This table collects the calculated shear modulus and lattice parameter c of 6 crystals of space group Cmme that contain arsenic. All values come from PET-MAD-S 1.6 calculations carried out in UPET 0.3.1.

| crystal | shear modulus (GPa) | c (Å) |
|---|---|---|
| Cd3BiAs | 9.8 | 6.851 |
| Cd3SbAs | 12.3 | 6.784 |
| Cu3AsP | 27.9 | 5.492 |
| Cd3AsP | 20.0 | 6.313 |
| Zn3AsP | 34.6 | 5.777 |
| Mg3AsP | 41.7 | 6.080 |

Where the lattice parameter c is larger, the shear modulus is generally lower. Compare Mg3AsP with Cu3AsP: the lattice parameter c is 6.080 Å for Mg3AsP and 5.492 Å for Cu3AsP, so larger for Mg3AsP, whereas the shear modulus of Mg3AsP, 41.7 GPa, is higher than that of Cu3AsP, 27.9 GPa.